Crystals of four elements: calculated formation energy and minimum direct gap

I calculated formation energy and minimum direct gap for 12 crystals of four elements with PBE+D3(BJ), using the unnamed code. The results are collected in the table below. Whether every crystal listed here can actually be made is not settled by calculations of this kind. Some are known only on paper.

| crystal | structure | formation energy (eV/atom) | minimum direct gap (eV) |
|---|---|---|---|
| Bi3SbTe5Se | Cm | -0.221 | 0.18 |
| Bi3SbTe3Se3 | R3m | -0.288 | 0.17 |
| AlB3AsN3 | Pmm2 | -0.334 | 0.86 |
| GaInTeSe | Cm | -0.360 | 0.31 |
| In4TeSe2S | Cm | -0.440 | 0.25 |
| In8TeSe6S | R3m | -0.459 | 0.34 |
| Ga8Te2Se3S3 | P3m1 | -0.520 | 0.55 |
| TiSn2Se3S3 | P3m1 | -0.688 | 0.33 |
| Bi2SBr2O | P-4m2 | -0.826 | 1.62 |
| Sc3BiTe5Se | Cm | -0.901 | 0.46 |
| MgZnSn2O4 | P4/nmm | -1.522 | 1.59 |
| LaYI2O2 | Imma | -2.959 | 3.52 |

Of all the crystals, Bi3SbTe5Se has the highest formation energy, at -0.221 eV/atom, and LaYI2O2 has the lowest, at -2.959 eV/atom. In most cases a higher formation energy goes along with a smaller minimum direct gap. AlB3AsN3 and TiSn2Se3S3 are an exception. AlB3AsN3 has the higher formation energy (-0.334 eV/atom against -0.688 eV/atom). Yet its minimum direct gap is larger, at 0.86 eV against 0.33 eV.